Calculations with LDA in VASP yield the ionisation energy, surface energy, electron affinity and minimum direct gap for 9 films that contain strontium. These values make up the table.

```
crystal	crystal structure	film	ionisation energy (eV)	surface energy (J/m²)	electron affinity (eV)	minimum direct gap (eV)
SrF2(110)	fluorite	8.0 Å	6.884	0.71	1.13	5.8
Sr2HfTiO6(100)	I4/m	5.5 Å	5.680	1.26	2.09	3.6
Sr2HfSnO6(100)	I4/m	8.5 Å	6.294	1.49	3.73	2.6
Sr3Ca2O5(010)	C2/m	7.0 Å	3.640	1.39	1.56	2.1
BaSrCuBrO2(11-20)	R3m	4.1 Å	3.316	0.60	1.76	1.6
SrO(110)	rock salt	5.4 Å	3.132	1.56	2.09	1.0
SrLiSb(010)	Pnma	4.7 Å	3.486	0.75	2.77	0.7
SrHfN2(11-20)	R-3m	8.2 Å	2.830	1.94	2.47	0.4
SrAgAs(11-20)	P6_3/mmc	8.9 Å	3.896	1.02	3.68	0.2
```

The ionisation energy is highest for SrF2(110) (6.884 eV). It is lowest for SrHfN2(11-20) (2.830 eV). Where the minimum direct gap is larger, the ionisation energy is usually higher too. One exception is BaSrCuBrO2(11-20). Its minimum direct gap of 1.6 eV exceeds the 0.2 eV of SrAgAs(11-20), but its ionisation energy (3.316 eV) is lower than that of SrAgAs(11-20) (3.896 eV).